**Table of density of states near the Fermi level, c-axis Drude plasma energy and heat capacity at 300 K for elemental crystals**

This table collects the calculated density of states near the Fermi level, c-axis Drude plasma energy and heat capacity at 300 K of 6 elemental crystals. All values come from PBEsol calculations carried out in VASP 6.6.1.

```json
[
  {"crystal": "Li (hcp)", "DOS within 0.2 eV of the Fermi level (states/eV per atom)": 0.5, "c-axis Drude plasma energy (eV)": 6.53, "isobaric heat capacity at 300 K (J/(K·mol of atoms))": 23},
  {"crystal": "Ta (bcc)", "DOS within 0.2 eV of the Fermi level (states/eV per atom)": 1.3, "c-axis Drude plasma energy (eV)": 9.02, "isobaric heat capacity at 300 K (J/(K·mol of atoms))": 25},
  {"crystal": "Ag (P6_3/mmc)", "DOS within 0.2 eV of the Fermi level (states/eV per atom)": 0.3, "c-axis Drude plasma energy (eV)": 9.05, "isobaric heat capacity at 300 K (J/(K·mol of atoms))": 25},
  {"crystal": "Pt (P6_3/mmc)", "DOS within 0.2 eV of the Fermi level (states/eV per atom)": 1.8, "c-axis Drude plasma energy (eV)": 5.01, "isobaric heat capacity at 300 K (J/(K·mol of atoms))": 26},
  {"crystal": "Ca (P6_3/mmc)", "DOS within 0.2 eV of the Fermi level (states/eV per atom)": 1.3, "c-axis Drude plasma energy (eV)": 3.67, "isobaric heat capacity at 300 K (J/(K·mol of atoms))": 26},
  {"crystal": "Si (I4_1/amd)", "DOS within 0.2 eV of the Fermi level (states/eV per atom)": 0.4, "c-axis Drude plasma energy (eV)": 10.92, "isobaric heat capacity at 300 K (J/(K·mol of atoms))": 23}
]
```

Of the crystals listed, Pt has the highest density of states near the Fermi level (1.8 states/eV per atom) and Ag the lowest density of states near the Fermi level (0.3 states/eV per atom). Crystals with a higher c-axis Drude plasma energy tend to have a lower density of states near the Fermi level. Compare Ta with Li: the c-axis Drude plasma energy is 9.02 eV for Ta and 6.53 eV for Li, so higher for Ta, whereas the density of states near the Fermi level of Ta, 1.3 states/eV per atom, is higher than that of Li, 0.5 states/eV per atom. Although their c-axis Drude plasma energies are almost equal, at 9.02 eV and 9.05 eV, Ta and Ag differ clearly in density of states near the Fermi level: 1.3 states/eV per atom against 0.3 states/eV per atom.